This table collects the calculated change in volume per atom and distance to the site's neighbours of 14 point defects in crystals that contain aluminium. The unnamed code serves for all calculations, which use PBEsol.

```
crystal,crystal structure,defect,change in volume (%),mean distance to neighbours (Å)
Al3Ir,P6_3/mmc,25% Co,-2.2,2.6117
Al2In2BiP3,Pm,"Si-doped, cell of 32 atoms",-2.1,2.4762
AlGa2InSbAs3,Cm,"Ge-doped, cell of 32 atoms",-0.5,2.5243
Al2Ru,Fddd,12.5% Mn,-0.5,2.6177
ScAl2,cubic Laves,6.25% Hf,-0.4,3.1338
La2Al3In,Pmm2,16.7% Zn,-0.1,2.6804
Al3Ga4Sb7,R3m,"Si-doped, cell of 42 atoms",0.5,2.6368
Al2Cu,I4/mcm,3.12% Sb,1.4,2.9989
Al2SiGeO7,Cm,"Sb-doped, cell of 44 atoms",1.5,1.9480
AlSiP3,Pnma,"Sb-doped, cell of 40 atoms",1.5,2.5282
Sc3AlN4,R-3m,"Pb-doped, cell of 32 atoms",1.7,2.2849
Al4As3P,P-43m,8.33% Sn,1.7,2.5960
Nb2AlC,P6_3/mmc,25% Sn,2.3,3.0491
Al3Cu3Ag,R3m,16.7% Sn,6.2,3.1108
```

With 3.1338 Å, ScAl2 with 6.25% Hf reaches the largest distance to the site's neighbours of the set. Sb-doped Al2SiGeO7 marks the other end with 1.9480 Å. The distance to the site's neighbours and the change in volume per atom show no clear relation in this table. ScAl2 with 6.25% Hf and Al3Cu3Ag with 16.7% Sn show that a similar distance to the site's neighbours (3.1338 Å, 3.1108 Å) does not imply a similar change in volume per atom (−0.4 %, 6.2 %).